Below are 12 crystals that contain titanium with their density of states near the Fermi level and Fermi velocity. The values come from calculations with PBE+rVV10L, run in VASP. The structures were not relaxed with the method used here. They were relaxed with PBE first. The mean atomic mass comes from the chemical formula, not from the calculations.

\begin{tabular}{lrrr}
\hline
crystal & mean atomic mass (u) & DOS within 0.2 eV of the Fermi level (states/eV per atom) & mean Fermi velocity (×10⁵ m/s) \\
\hline
TiW (Cmmm) & 116 & 1.406 & 4.0 \\
TiMnBiAs (P3m1) & 97 & 0.742 & 3.2 \\
TiNbRu2 (P4/mmm) & 86 & 0.800 & 3.3 \\
TiWGeC (R3m) & 79 & 0.631 & 4.3 \\
TiMnSbAs (P3m1) & 75 & 0.693 & 3.1 \\
TiVWC (R3m) & 74 & 0.777 & 2.3 \\
TiMo (Cmmm) & 72 & 1.225 & 4.4 \\
TiWSiC (R3m) & 68 & 0.744 & 3.8 \\
TiAlWC (R3m) & 68 & 0.609 & 3.3 \\
TiGa3 (I4/mmm) & 64 & 0.378 & 5.4 \\
TiS (NiAs type) & 40 & 0.620 & 2.7 \\
TiN (rock salt) & 31 & 0.425 & 7.0 \\
\hline
\end{tabular}

Crystals with a higher mean atomic mass mostly have a higher density of states near the Fermi level too. Not every pair fits. For TiMnBiAs the mean atomic mass is 97 u, for TiMo it is 72 u, so TiMnBiAs has the higher mean atomic mass. Its density of states near the Fermi level, 0.742 states/eV per atom, is still lower than that of TiMo, 1.225 states/eV per atom. The density of states near the Fermi level is highest for TiW (1.406 states/eV per atom) and lowest for TiGa3 (0.378 states/eV per atom).